## Crystals that contain vanadium and their net spin moments per atom

Listed below are 16 crystals that contain vanadium together with their net spin moments per atom. These values were obtained from calculations with HSE06 performed in the unnamed code. The crystal structures had been relaxed beforehand with r2SCAN. The column for the mean atomic mass was determined by the formula of each compound, not by the calculations.

```json
[
  {"crystal": "Ta2NbVSe8", "structure": "P-1", "net moment per atom (μB)": 0.28, "mean atomic mass (u)": 95},
  {"crystal": "TaNbV2Se8", "structure": "P-1", "net moment per atom (μB)": 0.34, "mean atomic mass (u)": 84},
  {"crystal": "Nb4VSe8", "structure": "P6_3/mmc", "net moment per atom (μB)": 0.15, "mean atomic mass (u)": 81},
  {"crystal": "NbV3Se8", "structure": "C2/m", "net moment per atom (μB)": 0.35, "mean atomic mass (u)": 73},
  {"crystal": "VWO4", "structure": "P2_1/m", "net moment per atom (μB)": 0.24, "mean atomic mass (u)": 50},
  {"crystal": "ZrNbV2N4", "structure": "P4/mmm", "net moment per atom (μB)": 0.54, "mean atomic mass (u)": 43},
  {"crystal": "V2WO6", "structure": "P4_2/mnm", "net moment per atom (μB)": 0.44, "mean atomic mass (u)": 42},
  {"crystal": "Nb3VO8", "structure": "Cmmm", "net moment per atom (μB)": 0.33, "mean atomic mass (u)": 38},
  {"crystal": "HfTi2VO8", "structure": "Pm", "net moment per atom (μB)": 0.08, "mean atomic mass (u)": 38},
  {"crystal": "NbVO4", "structure": "I4_1md", "net moment per atom (μB)": 0.33, "mean atomic mass (u)": 35},
  {"crystal": "V3MoO8", "structure": "C2/m", "net moment per atom (μB)": 0.42, "mean atomic mass (u)": 31},
  {"crystal": "TiNbV2O8", "structure": "Cmmm", "net moment per atom (μB)": 0.25, "mean atomic mass (u)": 31},
  {"crystal": "VO2", "structure": "P4_2/mnm", "net moment per atom (μB)": 0.33, "mean atomic mass (u)": 28},
  {"crystal": "VO2", "structure": "rutile", "net moment per atom (μB)": 0.33, "mean atomic mass (u)": 28},
  {"crystal": "TiVO4", "structure": "P2_12_12_1", "net moment per atom (μB)": 0.17, "mean atomic mass (u)": 27},
  {"crystal": "Ti5V3O16", "structure": "P1", "net moment per atom (μB)": 0.12, "mean atomic mass (u)": 27}
]
```

The net spin moment per atom was largest for ZrNbV2N4, at 0.54 μB, and smallest for HfTi2VO8, at 0.08 μB. No clear relation between the net spin moment per atom and the mean atomic mass was evident in this table. A mean net spin moment per atom of 0.15 μB was found for the 4 crystals that contain titanium, and one of 0.34 μB for the rest.